Formation energy, mean nearest-neighbour distance and density of crystals that contain iridium

Below are the formation energy, mean nearest-neighbour distance and density for 13 crystals that contain iridium. All values were calculated with PBE using SIESTA.

| crystal | structure | formation energy (eV/atom) | mean nearest-neighbour distance (Å) | density (g/cm³) |
|---|---|---|---|---|
| HfIr2WO8 | Pmmm | -1.725 | 2.006 | 10.4 |
| Na4IrO4 | I4/m | -1.319 | 2.103 | 4.6 |
| Ir2RuWO8 | Cmmm | -1.290 | 1.965 | 10.0 |
| Pt3IrSi4 | I4mm | -0.626 | 2.455 | 12.6 |
| PtIrSi2 | Pmm2 | -0.568 | 2.464 | 12.8 |
| Ir2SiGe | P2_1/m | -0.448 | 2.452 | 13.1 |
| Ni3IrSi8 | Cmmm | -0.380 | 2.377 | 5.8 |
| IrMo | WC type | -0.214 | 2.754 | 15.9 |
| MgIrP2 | R3m | -0.133 | 2.330 | 5.5 |
| CuIrGe2 | Pnnm | -0.089 | 2.546 | 10.2 |
| CoRhIr2 | C2/m | 0.014 | 2.645 | 16.6 |
| Mn6AuIr | P-6m2 | 0.023 | 2.431 | 12.4 |
| Mn3PdIrMo3 | Pm | 0.042 | 2.556 | 11.3 |

A higher density mostly goes with a larger mean nearest-neighbour distance in this table. Against this tendency, Ir2SiGe has a higher density than Mn3PdIrMo3 (13.1 g/cm³ against 11.3 g/cm³) and still a smaller mean nearest-neighbour distance (2.452 Å against 2.556 Å). Compare HfIr2WO8 and Ni3IrSi8 as well. The density of HfIr2WO8 (10.4 g/cm³) is higher than that of Ni3IrSi8 (5.8 g/cm³), while the mean nearest-neighbour distance of HfIr2WO8 is smaller, with 2.006 Å against 2.377 Å. Grouping the crystals helps here: the 3 that contain oxygen have a mean density of 8.3 g/cm³, the rest a mean of 11.6 g/cm³. CoRhIr2 has the highest density in the table, 16.6 g/cm³, and Na4IrO4 the lowest, 4.6 g/cm³. The density of Ir2RuWO8 (10.0 g/cm³) is close to that of CuIrGe2 (10.2 g/cm³). Their mean nearest-neighbour distance, however, differs clearly: 1.965 Å for Ir2RuWO8, 2.546 Å for CuIrGe2.